**Electron affinity, ionisation energy and band gap of films with (110) faces**

The table below lists the electron affinity, ionisation energy and band gap of 10 films with (110) faces, as calculated with LDA in GPAW. The structures used here are those obtained from a previous relaxation with HSE06.

```json
[
  {"crystal": "SiN2(110)", "crystal structure": "Pa-3", "film": "6.3 Å", "electron affinity (eV)": 5.245, "ionisation energy (eV)": 5.9, "band gap (eV)": 0.6},
  {"crystal": "AlWO4(110)", "crystal structure": "C2/m", "film": "14.5 Å", "electron affinity (eV)": 4.974, "ionisation energy (eV)": 5.7, "band gap (eV)": 0.7},
  {"crystal": "Ga2GeTe(110)", "crystal structure": "I-42d", "film": "8.4 Å", "electron affinity (eV)": 4.252, "ionisation energy (eV)": 4.8, "band gap (eV)": 0.6},
  {"crystal": "Pb3TeSe2(110)", "crystal structure": "P2/m", "film": "11.4 Å", "electron affinity (eV)": 4.235, "ionisation energy (eV)": 4.7, "band gap (eV)": 0.5},
  {"crystal": "CdSn4Se5(110)", "crystal structure": "I4/m", "film": "13.2 Å", "electron affinity (eV)": 4.112, "ionisation energy (eV)": 4.5, "band gap (eV)": 0.4},
  {"crystal": "Cu2SiS3(110)", "crystal structure": "Cmc2_1", "film": "16.3 Å", "electron affinity (eV)": 4.011, "ionisation energy (eV)": 5.5, "band gap (eV)": 1.4},
  {"crystal": "MgVO3(110)", "crystal structure": "Cmcm", "film": "4.7 Å", "electron affinity (eV)": 3.853, "ionisation energy (eV)": 4.8, "band gap (eV)": 0.9},
  {"crystal": "In2GeTe(110)", "crystal structure": "I-42d", "film": "4.5 Å", "electron affinity (eV)": 3.846, "ionisation energy (eV)": 5.1, "band gap (eV)": 1.2},
  {"crystal": "Sr2SnO4(110)", "crystal structure": "Cmce", "film": "13.0 Å", "electron affinity (eV)": 3.200, "ionisation energy (eV)": 5.6, "band gap (eV)": 2.4},
  {"crystal": "Cs4TlCl5(110)", "crystal structure": "I4", "film": "7.6 Å", "electron affinity (eV)": 1.456, "ionisation energy (eV)": 5.3, "band gap (eV)": 3.8}
]
```

- As a rule, though with some exceptions, the crystals with a larger band gap are those with a smaller electron affinity.
- One departure concerns AlWO4(110) and CdSn4Se5(110). With a band gap of 0.7 eV, AlWO4(110) exceeds CdSn4Se5(110) (0.4 eV), while its electron affinity, at 4.974 eV, is larger than that of CdSn4Se5(110), at 4.112 eV.
- At the extremes of the table are SiN2(110), whose electron affinity of 5.245 eV is the largest electron affinity listed, and Cs4TlCl5(110), whose electron affinity of 1.456 eV is the smallest electron affinity.